**Table of formation energy and mean nearest-neighbour distance for crystals that contain mercury**

Below you'll find 14 crystals that contain mercury with their formation energy and mean nearest-neighbour distance. These are calculated values. The method was PBEsol, run in VASP. The mean atomic mass was not calculated. It is read off from the formula of each crystal.

```
crystal,formation energy (eV/atom),mean nearest-neighbour distance (Å),mean atomic mass (u)
CaHgBi (P-62m),-0.5359,3.1479,150
BaSr3Hg2Bi4 (Cm),-0.7101,3.1157,164
Al3Hg (P-6m2),0.0773,2.8422,70
Mg3HgTe4 (P-43m),-0.6432,2.7913,98
Cd4Hg2Te5Se (P3m1),-0.3136,2.7734,131
Hg4Te2SeS (R3m),-0.1363,2.6730,146
MgHg2Te2S (Imm2),-0.4348,2.6594,119
Hg6TeSe3S2 (Pm),-0.1688,2.6116,136
MgHfHg2Se4 (P-3m1),-0.5989,2.5927,115
Cu2HgPbSeS3 (P1),-0.2158,2.3553,89
Cu2HgSiS4 (Pmn2_1),-0.4400,2.2275,61
MgHg3O4 (P-4m2),-0.8345,2.1553,86
Ba2Ca2Fe3HgO8 (P4/mmm),-1.9501,2.1055,53
HgPtF6 (R-3m),-1.3343,1.9983,64
```

The mean nearest-neighbour distance ranges from 1.9983 Å for HgPtF6 to 3.1479 Å for CaHgBi. Crystals with a larger mean nearest-neighbour distance mostly have a higher mean atomic mass as well. It is a tendency, not a strict rule. Against this, Al3Hg has a larger mean nearest-neighbour distance than Hg6TeSe3S2 (2.8422 Å against 2.6116 Å). Its mean atomic mass, 70 u, is lower than that of Hg6TeSe3S2, 136 u.